## Computed volume per atom and Fermi velocity of crystals that contain tungsten

Listed below are the volume per atom and Fermi velocity of 11 crystals that contain tungsten. The values were calculated with VASP at the PBEsol level.

| crystal | volume per atom (Å³) | mean Fermi velocity (×10⁵ m/s) |
|---|---|---|
| TaRhW2 (P4/mmm) | 15.7 | 4.094 |
| NbWC2 (P4/mmm) | 10.6 | 8.170 |
| TiNiCuW (P4mm) | 13.3 | 2.598 |
| TaW (P4/nmm) | 16.6 | 7.234 |
| W2N (CdI2 type) | 12.1 | 4.572 |
| IrW (CsCl type) | 15.2 | 4.424 |
| TaAlW (P-6m2) | 16.5 | 4.933 |
| Nb3W (P4/mmm) | 16.9 | 5.612 |
| WB (Cmcm) | 10.3 | 6.658 |
| RuW (P4/nmm) | 14.6 | 4.097 |
| Ir2RuW (Pmm2) | 14.2 | 4.996 |

The Fermi velocities are not ordered in any evident manner by the volumes per atom. When the crystals are divided according to whether they contain tantalum, mean volumes per atom of 16.3 Å³ (for the 3 that do) and 13.4 Å³ (for the others) are obtained. With 16.9 Å³, the volume per atom of Nb3W is the largest in the set. The smallest volume per atom, 10.3 Å³, is calculated for WB.